On the heat capacity at 300 K, c-axis lattice thermal conductivity at 300 K, refractive index and c-axis thermal expansion coefficient at 300 K of crystals of space group P3m1

The following table gathers calculated heat capacity at 300 K, c-axis lattice thermal conductivity at 300 K, refractive index and c-axis thermal expansion coefficient at 300 K for 7 crystals of space group P3m1. The calculations were performed in VASP 6.6.1 at the PBEsol level.

```
crystal   isobaric heat capacity at 300 K (J/(K·mol of atoms))  c-axis lattice thermal conductivity at 300 K (W/(m K))  long-wavelength refractive index  c-axis thermal expansion coefficient at 300 K (×10⁻⁶/K)
AlGa2P3                                                     21                                                    40.1                              3.14                                                        4
Al2AsP                                                      21                                                    35.4                              2.99                                                        3
MgBeSe2                                                     22                                                    12.2                              2.35                                                        0
MgZnSeS                                                     23                                                     9.9                              2.35                                                        1
ScAlGaN3                                                    19                                                     8.0                              2.83                                                       10
ScAlInN3                                                    20                                                     7.6                              2.87                                                        9
ScCuS2                                                      23                                                     4.2                              3.32                                                       14
```

A larger c-axis thermal expansion coefficient at 300 K tends to accompany a higher refractive index in this table. Compare ScAlGaN3 with AlGa2P3: the c-axis thermal expansion coefficient at 300 K is larger for ScAlGaN3 (10 ×10⁻⁶/K, against 4 ×10⁻⁶/K), whereas the refractive index is lower (2.83, against 3.14). Calculations of this kind do not reveal whether all of these crystals can actually be made, and some of them exist only on paper.